What follows are the calculated mean nearest-neighbour distance and formation energy of 13 crystals of space group Pmm2 that contain copper. The method was PBEsol, and the program was VASP 6.6.1.

| crystal | mean nearest-neighbour distance (Å) | formation energy (eV/atom) |
|---|---|---|
| CuAg5Ge2 | 2.7766 | 0.07 |
| InNiCuSn | 2.6006 | -0.01 |
| Cu6GeSn | 2.5783 | -0.02 |
| Cu3TeSe | 2.4816 | -0.07 |
| HfTiCuBi3 | 2.8843 | -0.09 |
| Al8CuRuMo2 | 2.5596 | -0.11 |
| Ti7CoCu8 | 2.5134 | -0.11 |
| In5Ni6Cu | 2.5220 | -0.14 |
| InCuSeS | 2.3686 | -0.45 |
| Al8Co3Ni2Cu3 | 2.4689 | -0.49 |
| GaCuSeS | 2.3043 | -0.52 |
| AlCuSeS | 2.3003 | -0.70 |
| ScCuSn2O6 | 2.0380 | -1.79 |

Crystals with a higher formation energy tend to have a larger mean nearest-neighbour distance as well. The tendency does not hold for Cu3TeSe and Al8CuRuMo2. Of the two, Cu3TeSe has the higher formation energy, at -0.07 eV/atom compared with -0.11 eV/atom. But its mean nearest-neighbour distance of 2.4816 Å is smaller than the 2.5596 Å of Al8CuRuMo2.

A similar case involves InNiCuSn and HfTiCuBi3. Here InNiCuSn has the higher formation energy of the two, -0.01 eV/atom compared with -0.09 eV/atom. But its mean nearest-neighbour distance, 2.6006 Å, is smaller than the 2.8843 Å found for HfTiCuBi3. CuAg5Ge2 has the highest formation energy in the table. The lowest belongs to ScCuSn2O6. The series AlCuSeS -0.70 eV/atom, GaCuSeS -0.52 eV/atom, InCuSeS -0.45 eV/atom swaps one element for the next one down its group. Each swap raises the formation energy.